For 13 crystals of three elements, the formation energy and reflectance at 589 nm were calculated with HSE06 in VASP 6.6.1. The results are given below.

| crystal | formation energy (eV/atom) | reflectance at 589 nm (%) |
|---|---|---|
| MgSiAs2 (I-42d) | -0.413 | 27.1 |
| Mg2HgAs2 (P3m1) | -0.422 | 41.6 |
| AlAgSe2 (I-42d) | -0.776 | 18.4 |
| GeSnO3 (cubic perovskite) | -0.959 | 17.3 |
| ScAgS2 (I-42d) | -1.279 | 16.9 |
| GeCO4 (I-4) | -1.378 | 5.7 |
| VAuO3 (R-3) | -1.408 | 24.8 |
| TlSbF8 (Amm2) | -2.081 | 4.4 |
| VTlF8 (Amm2) | -2.368 | 6.7 |
| LiVO3 (R-3) | -2.416 | 15.3 |
| NbTlF8 (Amm2) | -2.636 | 5.4 |
| Ca4H3F5 (P-43m) | -2.768 | 4.8 |
| YAlO3 (cubic perovskite) | -3.399 | 10.6 |

Crystals with a higher reflectance at 589 nm tend to have a higher formation energy as well, though not without exception. One exception is YAlO3 compared with TlSbF8. Its reflectance at 589 nm of 10.6 % exceeds the 4.4 % of TlSbF8, while its formation energy of -3.399 eV/atom is lower than the -2.081 eV/atom of TlSbF8. Averaged over the 4 crystals that contain fluorine, the reflectance at 589 nm is 5.3 %. For the rest of the table the mean is 19.7 %.